# Calculated lattice parameter c and density of crystals of space group Pc that contain phosphorus

This table collects calculated lattice parameter c and density for 11 crystals of space group Pc that contain phosphorus, obtained with PET-OMat-S as implemented in UPET. Unlike the other columns, the mean atomic mass follows from the formula alone and was not calculated.

```
crystal,c (Å),density (g/cm³),mean atomic mass (u)
TaNbP2,6.20,8.69,84
Ta2AsP,6.25,11.60,117
TaNbAsP,6.28,9.34,95
Nb2AsP,6.31,7.11,73
Nb4SbAsP2,6.41,7.29,79
AlGaAsP,6.87,3.79,51
CeYZn2Cu2P4,6.92,5.57,61
Ga4As3P,6.97,4.82,67
Ga4SbAs2P,7.10,4.94,73
GaIn2SbAsP,7.46,5.07,88
MgAs3P,7.99,4.04,56
```

Of all entries, MgAs3P has the largest lattice parameter c (7.99 Å) and TaNbP2 the smallest (6.20 Å). On the whole, the lattice parameter c runs against the density, with a higher density usually accompanied by a smaller lattice parameter c.

Compared with AlGaAsP, GaIn2SbAsP has the higher density (5.07 g/cm³ against 3.79 g/cm³), but its lattice parameter c, 7.46 Å, is larger than the 6.87 Å of AlGaAsP. Taking only the 4 crystals that contain niobium, the mean lattice parameter c comes to 6.30 Å. The remaining crystals give 7.08 Å.